Ionisation energy and band gap of films that contain oxygen

Let's look at 10 films that contain oxygen. We use SIESTA with vdW-DF-cx to calculate their ionisation energy and band gap, and the table sums them up.

```
crystal           crystal structure    film  ionisation energy (eV)  band gap (eV)
SnO2(001)                    rutile   4.8 Å                   6.177          0.213
InGaZnO4(11-20)                 R3m   4.9 Å                   5.741          1.021
Al2CuAgO4(11-20)              P-6m2   5.8 Å                   4.968          1.171
GeO2(100)                  P4_32_12   7.5 Å                   7.231          1.980
SiGeO4(010)                    Cmmm   6.2 Å                   8.004          2.059
ZrO2(010)                    P2_1/c  10.5 Å                   3.483          2.257
HfO2(100)                  P4_2/nmc   5.3 Å                   4.610          2.659
Li2O(311)              antifluorite  12.6 Å                   4.078          2.704
TiO2(100)                      C2/m   5.9 Å                   7.924          3.224
MgO(001)                  rock salt  10.5 Å                   5.053          3.836
```

Band gap goes up and down with no clear relation to ionisation energy in these crystals. With 4.968 eV for Al2CuAgO4(11-20) and 5.053 eV for MgO(001), the ionisation energy barely differs, yet we get 1.171 eV and 3.836 eV for the band gap.